Values of band gap, minimum optical phonon frequency, volume per atom and bulk modulus across crystals that contain silicon

The table lists the band gap, minimum optical phonon frequency, volume per atom and bulk modulus of 8 crystals that contain silicon, calculated with WC in SIESTA 5.4.2.

```
crystal,structure,band gap (eV),min. optical phonon at Γ (cm⁻¹),volume per atom (Å³),bulk modulus (GPa)
Si3Bi4,P-43m,0.00,38,31.071,42
ZnSiTe3,R3c,0.00,47,25.878,62
Li2HgSiSe4,I-42m,1.36,31,23.558,38
SrSi2,CdI2 type,0.00,156,23.093,58
Cu2HgSiSe4,I-42m,0.00,29,22.271,76
MgAlSi,P4/nmm,0.00,135,18.069,65
NbWSi,P-62m,0.00,115,15.320,244
WSi2,I4/mmm,0.00,258,13.485,225
```

A higher bulk modulus mostly goes with a smaller volume per atom. Si3Bi4 departs from this trend: its bulk modulus of 42 GPa exceeds the 38 GPa of Li2HgSiSe4, yet its volume per atom of 31.071 Å³ is larger than the 23.558 Å³ of Li2HgSiSe4. Among these crystals, the bulk modulus of NbWSi is highest, at 244 GPa. That of Li2HgSiSe4 is lowest, at 38 GPa. The band gaps given here, computed with WC, are expected to lie below measured values.